The table listed the formation energy and elastic constant C44 of 7 crystals of space group Pm-3m that contain carbon, calculated with LDA in VASP 6.6.1.

| crystal | formation energy (eV/atom) | C44 (GPa) |
|---|---|---|
| Hf3TaC4 | -0.975 | 192.5 |
| Ti4C3N | -1.265 | 197.2 |
| Sc3AlC | -0.628 | 84.2 |
| YAg3C | 0.510 | 25.4 |
| ScAg3C | 0.550 | 28.3 |
| ScHg3C | 0.835 | 11.9 |
| HfAg3C | 0.877 | 28.1 |

Of the crystals listed, HfAg3C had the highest formation energy, 0.877 eV/atom, and Ti4C3N had the lowest formation energy, -1.265 eV/atom. The crystals with the higher elastic constant C44 generally had the lower formation energy. Not every crystal followed this tendency. ScAg3C, with an elastic constant C44 of 28.3 GPa, had a higher elastic constant C44 than YAg3C (25.4 GPa), yet its formation energy of 0.550 eV/atom was higher than the 0.510 eV/atom of YAg3C. For the 3 crystals that contain silver, the mean formation energy came to 0.646 eV/atom. The remaining crystals averaged -0.508 eV/atom.